## Calculated band gap and formation energy of crystals of space group P2 that contain germanium

Calculations with PBE in GPAW provided the band gap and formation energy of 15 crystals of space group P2 that contain germanium, which are listed in the table below.

```
crystal      band gap (eV)  formation energy (eV/atom)
HfTi3Si6Ge2            0.0                     -0.4817
InGeBiTe4              0.0                     -0.1239
ZrWGe4                 0.0                     -0.2242
GaGeBiTe4              0.0                     -0.1113
GeBiSbTe4              0.0                     -0.0578
GeSn                   0.0                      0.1621
SiGePbS6               0.3                     -0.1299
ZrSiGeS6               1.4                     -0.5551
SiGeTeS3               1.7                     -0.3510
SiGe2SnO8              1.8                     -1.7727
SiGeSnO6               2.7                     -1.8108
ZrHfTiGeO8             3.0                     -2.8330
Hf2TiGeO8              3.0                     -2.8375
SiGeO4                 4.2                     -2.1081
ZrSiGeO6               4.4                     -2.4834
```

The band gap and the formation energy tend to move in opposite directions: where the band gap is larger, the formation energy is mostly lower. SiGePbS6 and HfTi3Si6Ge2 run against this tendency. SiGePbS6 has the larger band gap of the two (0.3 eV and 0.0 eV), while its formation energy is higher (-0.1299 eV/atom and -0.4817 eV/atom). Among these crystals, GeSn has the highest formation energy, at 0.1621 eV/atom, and Hf2TiGeO8 the lowest, at -2.8375 eV/atom. The 6 crystals that contain oxygen have a mean formation energy of -2.3076 eV/atom, while the others average -0.2081 eV/atom.